Crystals of three elements: density and mean nearest-neighbour distance

For 8 crystals of three elements, the table gives the density and mean nearest-neighbour distance. The calculations used r2SCAN as implemented in the unnamed code. Mean atomic masses are taken from the formulas, not from the calculations.

| crystal | density (g/cm³) | mean atomic mass (u) | mean nearest-neighbour distance (Å) |
|---|---|---|---|
| Si4GeC3 (P-43m) | 3.6 | 28 | 1.9948 |
| LiTaO3 (cubic perovskite) | 6.5 | 47 | 2.1277 |
| W5Mo3N8 (C2/m) | 13.6 | 82 | 2.1553 |
| Zr3HfO8 (R-3m) | 7.3 | 48 | 2.1960 |
| KCu4S3 (P4/mmm) | 4.7 | 49 | 2.4425 |
| LaY3N4 (Pm-3m) | 6.1 | 58 | 2.5071 |
| La3YN4 (Pm-3m) | 6.6 | 70 | 2.6085 |
| Ga2BiSb (P-4m2) | 6.4 | 118 | 2.6895 |

Crystals with a higher mean atomic mass mostly have a larger mean nearest-neighbour distance as well. For W5Mo3N8 and KCu4S3 the order is not as expected. W5Mo3N8 has a higher mean atomic mass (82 u against 49 u) and a smaller mean nearest-neighbour distance (2.1553 Å against 2.4425 Å). The mean nearest-neighbour distance is largest for Ga2BiSb and smallest for Si4GeC3.